The table below has 12 films with (010) faces that contain antimony in it. The columns are surface energy, mean nearest-neighbour distance and work function. None of it is measured. It all comes from PBEsol runs in VASP.

| crystal | crystal structure | film | surface energy (J/m²) | mean nearest-neighbour distance (Å) | work function (eV) |
|---|---|---|---|---|---|
| In2SbAs(010) | Cm | 11.4 Å | 0.4 | 2.79 | 4.4 |
| Li2RuSb2(010) | Cmcm | 21.0 Å | 0.2 | 2.72 | 3.8 |
| CuAg2Sb(010) | Pmn2_1 | 10.3 Å | 0.5 | 2.74 | 4.5 |
| In4AuPdSb4(010) | C222 | 5.9 Å | 0.5 | 2.78 | 4.1 |
| Al2GaSb3(010) | Imm2 | 6.5 Å | 0.7 | 2.67 | 4.8 |
| InNi2Sb(010) | Pmn2_1 | 6.1 Å | 1.1 | 2.46 | 4.1 |
| GeSnSb2Te5(010) | Cm | 9.1 Å | 0.3 | 2.86 | 4.5 |
| Sb2Te3(010) | Immm | 12.5 Å | 0.2 | 2.95 | 4.3 |
| GaInSb2(010) | Cm | 8.6 Å | 0.5 | 2.79 | 4.4 |
| CrSb2(010) | Pnnm | 6.8 Å | 1.0 | 2.72 | 4.6 |
| Bi2Sb2Te5Se(010) | Cm | 6.4 Å | 0.4 | 2.86 | 4.6 |
| Al2SbAs(010) | Cm | 13.2 Å | 0.6 | 2.62 | 4.2 |

The work function runs from 3.8 eV for Li2RuSb2(010) up to 4.8 eV for Al2GaSb3(010). The mean nearest-neighbour distance doesn't tell you much about the work function here. They aren't related in any clear way.